**Crystals of space group P4/nmm and their density and density of states near the Fermi level**

For this table we took 15 crystals of space group P4/nmm and ran r2SCAN+rVV10 calculations in the unnamed plane-wave code to get their density and density of states near the Fermi level. Mean atomic mass was taken straight from the formula rather than from the calculations.

<table>
<tr><th>crystal</th><th>mean atomic mass (u)</th><th>density (g/cm³)</th><th>DOS within 0.2 eV of the Fermi level (states/eV per atom)</th></tr>
<tr><td>NiIrGe</td><td>107.8</td><td>13.7</td><td>0.9</td></tr>
<tr><td>TiAl</td><td>37.4</td><td>3.8</td><td>0.9</td></tr>
<tr><td>TiRu</td><td>74.5</td><td>8.3</td><td>0.7</td></tr>
<tr><td>RuWN</td><td>99.6</td><td>14.5</td><td>0.7</td></tr>
<tr><td>TiCo</td><td>53.4</td><td>6.5</td><td>0.6</td></tr>
<tr><td>TiCu</td><td>55.7</td><td>6.6</td><td>0.6</td></tr>
<tr><td>TiNbSe</td><td>73.2</td><td>6.5</td><td>0.6</td></tr>
<tr><td>ZrPtGe2</td><td>107.9</td><td>10.4</td><td>0.5</td></tr>
<tr><td>FeS</td><td>44.0</td><td>4.6</td><td>0.4</td></tr>
<tr><td>GeSO</td><td>40.2</td><td>4.8</td><td>0.4</td></tr>
<tr><td>ZrCoGe2</td><td>73.9</td><td>7.7</td><td>0.4</td></tr>
<tr><td>SnSO</td><td>55.6</td><td>5.9</td><td>0.4</td></tr>
<tr><td>ZrCuGe2</td><td>75.0</td><td>7.6</td><td>0.4</td></tr>
<tr><td>AgPbSeBr</td><td>118.5</td><td>5.2</td><td>0.2</td></tr>
<tr><td>SnO</td><td>67.4</td><td>6.5</td><td>0.0</td></tr>
</table>

When we lined up mean atomic mass against density, the crystals with a higher mean atomic mass mostly had a higher density too, though not in every case. One exception was AgPbSeBr against ZrCoGe2. AgPbSeBr had the higher mean atomic mass (118.5 u against 73.9 u), yet its density was lower, 5.2 g/cm³ against 7.7 g/cm³. The atoms of AgPbSeBr were heavier than those of ZrCoGe2, yet AgPbSeBr came out less dense. That was because each atom occupied more volume, 37.490 Å³ compared with 15.849 Å³. RuWN stood out with the highest density of the set, 14.5 g/cm³, and TiAl with the lowest density, 3.8 g/cm³.